**Results for crystals that contain barium: density, band gap, formation energy and volume per atom**

This entry gives the calculated density, band gap, formation energy and volume per atom for 11 crystals that contain barium, obtained with r2SCAN in the unnamed code.

```
crystal,structure,density (g/cm³),band gap (eV),formation energy (eV/atom),volume per atom (Å³)
BaSrZrSnO6,P4_2/mmc,6.240,5.01,-3.04,14.127
BaSr2MgGe2O8,P-3m1,5.208,4.72,-2.71,13.896
Ba2CaWO6,I4/m,6.657,3.34,-3.07,14.831
BaSrTe4O12,Amm2,5.936,2.54,-1.65,14.411
BaSrNbAlO6,I4/mmm,5.874,0.79,-3.20,12.462
BaAs,P-6m2,4.819,0.51,-1.26,36.565
BaCu3O4,Cmmm,5.447,0.48,-1.31,14.936
BaSb,P-6m2,4.918,0.38,-1.21,43.740
BaBi,P-6m2,6.243,0.00,-1.08,46.057
Ba3Zr2Te7,I4/mmm,5.436,0.00,-1.48,37.865
BaLaNi2O6,P4/mmm,7.130,0.00,-2.10,11.403
```

The table shows a tendency for the volume per atom to be larger when the formation energy is higher. One exception involves BaLaNi2O6 and Ba2CaWO6. The formation energy of BaLaNi2O6 (-2.10 eV/atom) exceeds that of Ba2CaWO6 (-3.07 eV/atom), while its volume per atom (11.403 Å³) is smaller than that of Ba2CaWO6 (14.831 Å³). Among the crystals that contain oxygen, 7 in number, the formation energy averages -2.44 eV/atom. Among the rest it averages -1.26 eV/atom. The formation energy climbs steadily along BaAs -1.26 eV/atom, BaSb -1.21 eV/atom, BaBi -1.08 eV/atom, where a single element descends its group.